For 20 crystals of space group Imm2 that contain germanium, the table gives longitudinal speed of sound and transverse speed of sound. The values come from PET-OMat-S calculations that I run in UPET.

| crystal | longitudinal speed of sound (km/s) | transverse speed of sound (km/s) |
|---|---|---|
| SrEuSi2Ge2 | 3.911 | 2.032 |
| Si2Ge2SnC | 5.783 | 3.420 |
| Cu2GeTeS2 | 4.520 | 2.438 |
| Si4GeSn5 | 4.558 | 2.710 |
| Li3CoNi5Ge3 | 5.012 | 2.229 |
| Ge2Sn5C3 | 4.638 | 2.638 |
| GeSn3C2 | 4.808 | 2.742 |
| SrEuSi3Ge | 4.441 | 2.557 |
| Si2GeSnC2 | 6.000 | 3.569 |
| GeSnPb | 3.075 | 1.692 |
| Si4GeSn | 5.983 | 3.517 |
| Li2GeTe3 | 2.753 | 1.308 |
| TaNbGe2BiSb | 4.511 | 2.576 |
| Si5GeC4 | 9.617 | 5.934 |
| La2Pt2SiGe | 3.720 | 1.553 |
| Si2Ge7Sn | 4.913 | 2.972 |
| Si3GeSn2 | 4.758 | 2.600 |
| Li2GeSe3 | 3.402 | 1.714 |
| Ge2Pb5C3 | 3.242 | 1.752 |
| Mg6SiGeSn | 5.430 | 3.350 |

- The longitudinal speed of sound ranges from 2.753 km/s for Li2GeTe3 up to 9.617 km/s for Si5GeC4.
- As a rule, though not a strict one, a crystal with a higher longitudinal speed of sound also has a higher transverse speed of sound.
- Against this tendency, Li3CoNi5Ge3 has a higher longitudinal speed of sound than Si4GeSn5 (5.012 km/s against 4.558 km/s) and yet a lower transverse speed of sound (2.229 km/s against 2.710 km/s).
- Averaged over the crystals that contain silicon, 11 in all, the longitudinal speed of sound is 5.374 km/s. For the rest it is 3.996 km/s.